# Crystals of space group I2_12_12_1 that contain arsenic compared by mean nearest-neighbour distance, lattice parameter b and density

Here we compare 10 crystals of space group I2_12_12_1 that contain arsenic. We calculate their mean nearest-neighbour distance, lattice parameter b and density with PET-MAD-S 1.6, using UPET 0.3.1. The formula gives the mean atomic mass directly, independent of the calculations.

| crystal | mean nearest-neighbour distance (Å) | b (Å) | density (g/cm³) | mean atomic mass (u) |
|---|---|---|---|---|
| BeGeAsP | 2.25 | 5.3073 | 4.16 | 47 |
| ZnGeAsP | 2.38 | 5.5883 | 4.76 | 61 |
| AlGaAsP | 2.39 | 5.5774 | 3.89 | 51 |
| InCuAsCl | 2.42 | 6.1515 | 4.91 | 72 |
| ZnSnAsP | 2.44 | 5.7667 | 5.03 | 72 |
| Zn3Sn2PbAs5P | 2.48 | 5.8916 | 5.72 | 87 |
| CdSiSbAs | 2.52 | 6.1978 | 5.17 | 84 |
| AlGaSbAs | 2.52 | 5.9247 | 4.71 | 73 |
| MgGeSbAs | 2.56 | 6.2660 | 4.37 | 73 |
| ZnSnSbAs | 2.56 | 6.0739 | 5.59 | 95 |

On the whole, the crystals with the larger mean nearest-neighbour distance also have the higher mean atomic mass. The tendency fails for MgGeSbAs against Zn3Sn2PbAs5P: the mean nearest-neighbour distance of MgGeSbAs is larger (2.56 Å versus 2.48 Å), and still its mean atomic mass is lower (73 u versus 87 u).